## Electron affinity, ionisation energy and band gap across films with (110) faces

We calculate the electron affinity, ionisation energy and band gap of 10 films with (110) faces with PBE, using CP2K, and collect the results below. A prior LDA relaxation fixes the structures used here.

\begin{tabular}{lrrrrr}
\hline
crystal & crystal structure & film & electron affinity (eV) & ionisation energy (eV) & band gap (eV) \\
\hline
InSb(110) & zinc blende & 13.7 Å & 3.793 & 4.434 & 0.641 \\
AgGaS2(110) & I-42d & 7.9 Å & 4.051 & 5.856 & 1.804 \\
ZrO2(110) & I4\_1/amd & 4.2 Å & 2.335 & 5.163 & 2.828 \\
LuScAl2N4(110) & – & 8 Å, Lu at the surface & 1.528 & 2.192 & 0.664 \\
GaSb(110) & zinc blende & 12.8 Å & 3.896 & 4.370 & 0.475 \\
ZnSe(110) & zinc blende & 11.8 Å & 3.671 & 5.553 & 1.882 \\
BaS(110) & rock salt & 17.8 Å & 1.893 & 3.687 & 1.794 \\
ZrSiO4(110) & I4\_1/amd & 7.0 Å & 3.463 & 7.784 & 4.321 \\
TiO2(110) & P4\_2/mnm & 16.1 Å & 5.541 & 7.270 & 1.729 \\
Ge(110) & Ia-3 & 4.9 Å, H-capped & 3.389 & 4.866 & 1.477 \\
\hline
\end{tabular}

A higher ionisation energy usually goes with a larger band gap in this set. TiO2(110) and ZrO2(110) go the other way. TiO2(110) has the higher ionisation energy, 7.270 eV against 5.163 eV, and still its band gap is smaller, 1.729 eV against 2.828 eV. BaS(110) and InSb(110) form another counterexample. InSb(110) carries the higher ionisation energy of the two, 4.434 eV to 3.687 eV, yet InSb(110) ends up with a smaller band gap, 0.641 eV versus 1.794 eV. The 3 crystals that contain oxygen have a mean band gap of 2.959 eV, the others 1.248 eV. At 4.321 eV, the band gap of ZrSiO4(110) is the largest in the set. GaSb(110) has the smallest, 0.475 eV.